For this exercise we calculated the band gaps of 6 crystals of space group R3m that contain arsenic with r2SCAN, using VASP 6.6.1, and collected the results in the table. The column with the mean atomic mass comes straight from the formula, not from the calculations.

```
crystal  mean atomic mass (u)  band gap (eV)
AlBAs2                   46.9            0.9
Ga2AsP                   61.3            1.4
InBAs2                   68.9            0.0
B2BiAs                   76.4            0.5
CdGeAs2                  83.7            0.0
Ga2SbAs                  84.0            0.0
```

Crystals with a higher mean atomic mass mostly have a smaller band gap, although this is a tendency rather than a strict rule. The tendency does not hold for Ga2AsP and AlBAs2. The mean atomic mass of Ga2AsP is higher, 61.3 u against 46.9 u, but its band gap, 1.4 eV, is larger than that of AlBAs2, 0.9 eV.